## Crystals of space group Pmmm that contain silver: calculated lattice parameter b and lattice parameter a

Each of the 7 crystals of space group Pmmm that contain silver in the table was calculated with SevenNet-0 in SevenNet, and the columns give the resulting lattice parameter b and lattice parameter a.

| crystal | b (Å) | a (Å) |
|---|---|---|
| NiCu7Ag2Pt2 | 3.84 | 3.69 |
| InNiCuAg | 3.99 | 3.70 |
| Li2MgAg | 4.42 | 3.81 |
| InCuAgRh | 3.91 | 3.95 |
| Ag3Hg3P2 | 4.95 | 4.17 |
| K3Ag3P2 | 5.44 | 4.38 |
| Na3Ag3P2 | 5.07 | 4.83 |

The lattice parameter b generally follows the lattice parameter a: a larger lattice parameter a mostly comes with a larger lattice parameter b. The tendency does not hold for InCuAgRh and InNiCuAg. With 3.95 Å against 3.70 Å, InCuAgRh leads in lattice parameter a, while its lattice parameter b of 3.91 Å is smaller than the 3.99 Å of InNiCuAg. For the 3 crystals that contain phosphorus, the mean lattice parameter a comes to 4.46 Å. The remaining crystals average 3.79 Å.